Table of band gaps for crystals of 5 elements

In this experiment 19 crystals of 5 elements were calculated with PBE in GPAW, and their band gaps are set out below. The crystal structures had been relaxed beforehand with r2SCAN. Only the mean atomic mass is not a computed value. It is given by the formula of each crystal.

```
crystal        structure  band gap (eV)  mean atomic mass (u)
Mg3ZnSi2Ge2N8         P1          3.208                    28
LaLuYAlO6             R3          4.054                    53
Al2InBSb2As2        Amm2          0.000                    72
K3Ta2NbB2O12        Amm2          2.464                    39
BaSrHfTiO6         F-43m          2.503                    55
ZnCd4HgSe5S           P1          0.468                    95
NaLaZrHfO6            Cm          3.921                    53
Ta2Nb2WMoP6         Amm2          0.000                    84
ZrWSn2Se4S4         C2/m          0.000                    80
BaSrNbAlO6        I4/mmm          0.454                    44
Mg3Si2Ge2SnN8         P1          1.895                    32
AlGaInAsP2            Cm          1.012                    58
TaWMo2As2P2         Pmm2          0.000                    96
MgZn2CdTe2Se2       Cmm2          0.954                    85
LuScSiGeO7            P1          4.639                    39
AlIn2BSb2As2        Amm2          0.000                    83
MgHfCdGeO6            R3          3.073                    48
BaSrHfPbO6         F-43m          2.525                    71
ZrHfSiSnO8         I-4m2          3.576                    45
```

For the 9 crystals that contain oxygen, the mean band gap comes to 3.023 eV. The remaining crystals average 0.754 eV. On the whole, the mean atomic mass is lower where the band gap is larger. BaSrHfPbO6 and BaSrNbAlO6 do not fit the pattern. With 2.525 eV, BaSrHfPbO6 has a larger band gap than BaSrNbAlO6 with 0.454 eV, yet the mean atomic mass of BaSrHfPbO6 (71 u) is higher than that of BaSrNbAlO6 (44 u). LaLuYAlO6 and Mg3Si2Ge2SnN8 likewise depart from the tendency. With 4.054 eV against 1.895 eV, LaLuYAlO6 has the larger band gap, but its mean atomic mass (53 u) is higher than that of Mg3Si2Ge2SnN8 (32 u).